### Calculated minimum direct gaps of crystals of space group P2_1/c

The 9 crystals of space group P2_1/c in the table were treated with optB88-vdW in VASP 6.6.1, and their minimum direct gaps are given as calculated. Structural relaxation preceded these calculations and used r2SCAN+D3(BJ). The mean atomic mass is independent of the calculations, being determined by the formula.

| crystal | minimum direct gap (eV) | mean atomic mass (u) |
|---|---|---|
| ZnH6C2 | 4.5 | 11 |
| ZnSi2H6 | 2.8 | 14 |
| H3C4O | 2.8 | 8 |
| ZnGe2H6 | 2.8 | 24 |
| H3C4S | 2.6 | 10 |
| H3SeC4 | 2.4 | 16 |
| TeH3C4 | 1.9 | 22 |
| H3C3S | 1.4 | 10 |
| H2C3S2 | 1.3 | 15 |

Knowing the minimum direct gap of a crystal in this set says little about its mean atomic mass. Among these crystals, the minimum direct gap is largest for ZnH6C2 (4.5 eV) and smallest for H2C3S2 (1.3 eV). Splitting the table into the 3 crystals that contain zinc and the rest gives a mean minimum direct gap of 3.4 eV for the first group and 2.1 eV for the second.